**Crystals of space group P6/mmm, calculated maximum atomic spin moments**

The table below lists maximum atomic spin moments for 8 crystals of space group P6/mmm, calculated with HSE06 in the unnamed code. All structures had been relaxed with PBEsol before these calculations. Mean atomic mass comes directly from the chemical formula, not from the calculations.

| crystal | mean atomic mass (u) | max. spin moment of an atom (μB) |
|---|---|---|
| Mn3CdGe2 | 70 | 3.53 |
| MnSn | 87 | 3.51 |
| MnB2 | 26 | 3.26 |
| Mn3Ge2Sn | 71 | 3.18 |
| Mn3ZnGe2 | 63 | 3.13 |
| FeSn | 87 | 2.80 |
| CrB2 | 25 | 2.24 |
| RuSn | 110 | 0.75 |

The largest maximum atomic spin moment in the table belongs to Mn3CdGe2 at 3.53 μB, the smallest to RuSn at 0.75 μB. Mean atomic mass does not follow maximum atomic spin moment in any clear way across this table. Mean maximum atomic spin moment is 3.32 μB for the 5 crystals that contain manganese and 1.93 μB for the rest.